The table below lists the bulk modulus, transverse speed of sound and density of 12 crystals of space group Fmm2, which I calculated with r2SCAN in the unnamed plane-wave code. The mean atomic mass in the table is not a calculated result. It follows directly from the chemical formula.

<table>
<tr><th>crystal</th><th>bulk modulus (GPa)</th><th>transverse speed of sound (km/s)</th><th>density (g/cm³)</th><th>mean atomic mass (u)</th></tr>
<tr><td>Si3Ge</td><td>82.9</td><td>4.083</td><td>2.98</td><td>39.2</td></tr>
<tr><td>Si9Ge2Sn</td><td>78.6</td><td>3.836</td><td>3.14</td><td>43.1</td></tr>
<tr><td>Al2Ga2AsP3</td><td>85.2</td><td>3.824</td><td>3.57</td><td>45.2</td></tr>
<tr><td>Si3Sn</td><td>71.5</td><td>3.446</td><td>3.41</td><td>50.7</td></tr>
<tr><td>AlGaIn2As2P2</td><td>71.3</td><td>2.911</td><td>4.62</td><td>67.3</td></tr>
<tr><td>Ga3InSb2As2</td><td>57.2</td><td>2.511</td><td>5.49</td><td>89.7</td></tr>
<tr><td>BaCuGe3</td><td>66.1</td><td>2.498</td><td>6.56</td><td>83.8</td></tr>
<tr><td>ZnCu2SnSe2S2</td><td>70.3</td><td>2.369</td><td>5.17</td><td>66.7</td></tr>
<tr><td>TiZnCu2Se2S2</td><td>76.5</td><td>2.135</td><td>4.73</td><td>57.8</td></tr>
<tr><td>Ga2Ag2TeSe3</td><td>53.5</td><td>1.751</td><td>5.70</td><td>90.0</td></tr>
<tr><td>ZnCd3Te2Se2</td><td>47.9</td><td>1.739</td><td>5.60</td><td>102.0</td></tr>
<tr><td>In2Ag2TeSe3</td><td>48.4</td><td>1.551</td><td>5.71</td><td>101.2</td></tr>
</table>

The data show an inverse link between transverse speed of sound and mean atomic mass, although some crystals may not follow it. I find that Ga3InSb2As2 and TiZnCu2Se2S2 break the tendency. Ga3InSb2As2 has the higher transverse speed of sound (2.511 km/s to 2.135 km/s), while its mean atomic mass, 89.7 u, is higher than that of TiZnCu2Se2S2, 57.8 u.